## The maximum zone-centre phonon frequency without LO shift, density, minimum optical phonon frequency and mean nearest-neighbour distance of crystals of two elements

The following table presents calculated values of the maximum zone-centre phonon frequency without LO shift, density, minimum optical phonon frequency and mean nearest-neighbour distance for 15 crystals of two elements. The calculations were performed in VASP with HSE06+D3.

| crystal | structure | max. phonon at Γ, no LO shift (cm⁻¹) | density (g/cm³) | min. optical phonon at Γ (cm⁻¹) | mean nearest-neighbour distance (Å) |
|---|---|---|---|---|---|
| CO | Pnma | 2235.44 | 1.06 | 34.69 | 1.1316 |
| CO2 | Cmce | 2452.30 | 1.61 | 59.15 | 1.1620 |
| SiS2 | P2_1/c | 617.19 | 2.14 | 76.30 | 2.1229 |
| HgF | I4/mmm | 359.69 | 9.49 | 35.52 | 2.1426 |
| AsCl3 | R-3 | 412.56 | 2.19 | 29.27 | 2.1854 |
| SiS2 | CdI2 type | 595.31 | 2.79 | 242.29 | 2.2876 |
| AlS | P6_3/mmc | 509.86 | 2.22 | 17.87 | 2.3012 |
| GaS | P6_3/mmc | 369.85 | 3.85 | 24.53 | 2.3270 |
| MoS2 | P6_3/mmc | 498.02 | 5.02 | 29.45 | 2.3808 |
| MoS2 | R3m | 494.98 | 5.02 | 301.24 | 2.3811 |
| WS2 | P6_3/mmc | 460.19 | 7.65 | 21.86 | 2.3909 |
| HfS2 | CdI2 type | 336.04 | 5.91 | 158.56 | 2.5322 |
| SnS2 | P6_3mc | 371.41 | 4.33 | 21.87 | 2.5571 |
| SnS2 | CdI2 type | 353.79 | 4.33 | 205.94 | 2.5572 |
| Sb2Se3 | Pnma | 241.07 | 5.78 | 15.08 | 2.6234 |

The minimum optical phonon frequency does not appear to follow the mean nearest-neighbour distance in any consistent way across this set of crystals. Of the crystals in the table, MoS2 (R3m) has the highest minimum optical phonon frequency (301.24 cm⁻¹) and Sb2Se3 the lowest (15.08 cm⁻¹).